For 15 crystals of four elements, the longitudinal speed of sound and Young's modulus were calculated with r2SCAN using VASP, and the results are given below.

| crystal | structure | longitudinal speed of sound (km/s) | Young's modulus (GPa) |
|---|---|---|---|
| CaTaNO2 | P4/mmm | 7.496 | 321.62 |
| ZrTiCN | P4/mmm | 9.165 | 454.86 |
| CsMg4As2P | P4/mmm | 4.321 | 53.23 |
| Al4GaSb2As3 | I-4m2 | 5.315 | 99.58 |
| Ga4Te2SeS3 | Cm | 3.622 | 51.22 |
| Sr2InSbO6 | P4/mmm | 6.385 | 196.62 |
| InBPN | P3m1 | 6.928 | 201.89 |
| Ba6SiGeO2 | P4/mmm | 3.947 | 68.88 |
| ZrCdCu2Se4 | I-42m | 3.845 | 38.68 |
| BaNbPO2 | P4/mmm | 6.445 | 190.88 |
| Y2ScGaN4 | P2/m | 7.399 | 253.01 |
| Mg2InAgSe4 | I-42m | 3.982 | 42.42 |
| HfSi2SnO8 | Cmmm | 8.256 | 362.90 |
| Al3GaSb3As | Pm | 4.881 | 87.22 |
| Ca6SiGeN2 | Fm-3m | 6.488 | 101.76 |

- In this table, Young's modulus and longitudinal speed of sound tend to rise together.
- Against this tendency, Sr2InSbO6 combines a higher Young's modulus than Ca6SiGeN2 (196.62 GPa against 101.76 GPa) with a longitudinal speed of sound that is lower (6.385 km/s against 6.488 km/s).
- The mean longitudinal speed of sound is 3.816 km/s among the 3 crystals that contain selenium and 6.419 km/s among the others.
- Of all entries, ZrTiCN has the highest longitudinal speed of sound, 9.165 km/s, and Ga4Te2SeS3 the lowest, 3.622 km/s.